Below are the volumes per atom of 16 crystals of space group R3m that contain selenium. These were computed, not measured. We used PET-MAD-S 1.6+D3(BJ) as run in UPET. No calculation was needed for the mean atomic mass. The formula fixed it.

```json
[
  {"crystal": "ScSbTe2Se", "mean atomic mass (u)": 100.18, "volume per atom (Å³)": 28.96},
  {"crystal": "ScBiTeSe2", "mean atomic mass (u)": 107.90, "volume per atom (Å³)": 27.91},
  {"crystal": "GaSbTeSe2", "mean atomic mass (u)": 95.41, "volume per atom (Å³)": 26.08},
  {"crystal": "Bi3SbSe6", "mean atomic mass (u)": 122.25, "volume per atom (Å³)": 28.33},
  {"crystal": "ZnHgTeSe", "mean atomic mass (u)": 118.14, "volume per atom (Å³)": 28.35},
  {"crystal": "MgZn4Se2S3", "mean atomic mass (u)": 53.99, "volume per atom (Å³)": 21.11},
  {"crystal": "Bi3SbTe3Se3", "mean atomic mass (u)": 136.84, "volume per atom (Å³)": 31.14},
  {"crystal": "Al2SeS", "mean atomic mass (u)": 41.25, "volume per atom (Å³)": 23.27},
  {"crystal": "Mg7Se3S4", "mean atomic mass (u)": 38.23, "volume per atom (Å³)": 23.83},
  {"crystal": "BiSbTe2Se", "mean atomic mass (u)": 132.98, "volume per atom (Å³)": 31.66},
  {"crystal": "Ga2TeSe", "mean atomic mass (u)": 86.50, "volume per atom (Å³)": 27.19},
  {"crystal": "ZnPbTeSe", "mean atomic mass (u)": 119.79, "volume per atom (Å³)": 31.85},
  {"crystal": "Bi2Te2Se", "mean atomic mass (u)": 150.43, "volume per atom (Å³)": 32.70},
  {"crystal": "ScBiTe2Se", "mean atomic mass (u)": 117.62, "volume per atom (Å³)": 29.57},
  {"crystal": "Ga2SeS", "mean atomic mass (u)": 62.62, "volume per atom (Å³)": 22.83},
  {"crystal": "GaInSeS", "mean atomic mass (u)": 73.89, "volume per atom (Å³)": 25.21}
]
```

We saw a tendency in the table. Where the volume per atom was larger, the mean atomic mass was mostly higher too. An exception appeared with ScBiTe2Se. Its volume per atom of 29.57 Å³ exceeded the 28.33 Å³ of Bi3SbSe6. Its mean atomic mass of 117.62 u was nonetheless lower than that of Bi3SbSe6, which was 122.25 u. The largest volume per atom belonged to Bi2Te2Se. It came to 32.70 Å³. The smallest belonged to MgZn4Se2S3, at 21.11 Å³. The 5 crystals that contain sulfur had a mean volume per atom of 23.25 Å³. The others averaged 29.43 Å³.